The 6 crystals of space group I-42m in the table below are compared by their mean nearest-neighbour distance and maximum atomic spin moment. Every entry is a calculated value, obtained with PBEsol as implemented in GPAW 26.7.0.

```
crystal,mean nearest-neighbour distance (Å),max. spin moment of an atom (μB)
CoCu2SnSe4,2.375,1.763
Li2CoSnS4,2.306,2.087
FeCu2GeS4,2.265,2.902
MnCu2PbS4,2.300,3.064
MnIn2AgSe4,2.532,3.816
MnCu2SnS4,2.311,3.894
```

The mean nearest-neighbour distance ranges from 2.265 Å for FeCu2GeS4 to 2.532 Å for MnIn2AgSe4. Within this set, maximum atomic spin moment and mean nearest-neighbour distance vary without an evident link.